# Band gap and electron affinity across sheets that contain lead

What this table holds is the band gap and electron affinity of 7 sheets that contain lead. None of it is measured: every value comes from LDA calculations run in PySCF. All crystal structures had been relaxed with rev-vdW-DF2 before these calculations were run.

| crystal | form | band gap (eV) | electron affinity (eV) |
|---|---|---|---|
| PbSb2Te4 | 2 layers | 0.38 | 4.6 |
| PbSnS2 | 2 layers | 1.06 | 3.3 |
| SnPbO2 | 4 layers | 0.78 | 4.3 |
| PbBi2Te4 | parallel, Te over Bi | 0.70 | 4.6 |
| CdPb3O4 | 2 layers | 1.24 | 3.1 |
| PbO | 2 layers | 1.89 | 2.8 |
| PbSe | 2 layers | 0.96 | 3.8 |

PbO comes out with the largest band gap in the table, 1.89 eV, while PbSb2Te4 has the smallest, 0.38 eV. If you sort by band gap, the electron affinities tend to drop as you go, so a larger band gap mostly goes with a smaller electron affinity. Of the crystals here, 3 contain oxygen. Their mean band gap is 1.30 eV, against 0.78 eV for the others.